## Computed minimum optical phonon frequency, volume per atom and maximum zone-centre phonon frequency without LO shift of crystals of three elements

This page collects 12 crystals of three elements together with their minimum optical phonon frequency, volume per atom and maximum zone-centre phonon frequency without LO shift, which we calculated with PET-MAD-S 1.6 using UPET.

| crystal | structure | min. optical phonon at Γ (cm⁻¹) | volume per atom (Å³) | max. phonon at Γ, no LO shift (cm⁻¹) |
|---|---|---|---|---|
| W2SeO9 | P4/mmm | -264 | 13.01 | 934 |
| CsLuF4 | R-3m | 54 | 17.69 | 479 |
| YSc2P3 | P4/mmm | 68 | 20.30 | 349 |
| In2CuAu | P-3m1 | 80 | 20.49 | 199 |
| LiMgSb | half-Heusler | 132 | 21.23 | 405 |
| AlGa4As5 | R3m | 44 | 22.84 | 374 |
| GaInP2 | P-4m2 | 85 | 22.87 | 341 |
| Ge6TeSe5 | C2/m | -96 | 23.74 | 210 |
| Zn4TeSe3 | Cm | 51 | 24.19 | 212 |
| CaLa2Se4 | I-42d | 68 | 26.57 | 187 |
| MgCdSe2 | R3m | 47 | 27.54 | 289 |
| SrMgBr4 | P4/mmm | -87 | 29.79 | 189 |

Of all the crystals in the table, SrMgBr4 has the largest volume per atom at 29.79 Å³, while W2SeO9 has the smallest at 13.01 Å³. Crystals with a higher maximum zone-centre phonon frequency without LO shift mostly have a smaller volume per atom, although the trend is not strict. The tendency does not hold for GaInP2 and In2CuAu. Although the maximum zone-centre phonon frequency without LO shift of GaInP2 is higher (341 cm⁻¹ against 199 cm⁻¹), its volume per atom is larger than that of In2CuAu (22.87 Å³ against 20.49 Å³). If we separate out the 3 crystals that contain magnesium, their mean volume per atom is 26.19 Å³, against 21.30 Å³ for the remainder of the table. In the phonon table, frequencies are listed with a negative sign when they are imaginary, and any such entry means the structure is not stable in the form given here.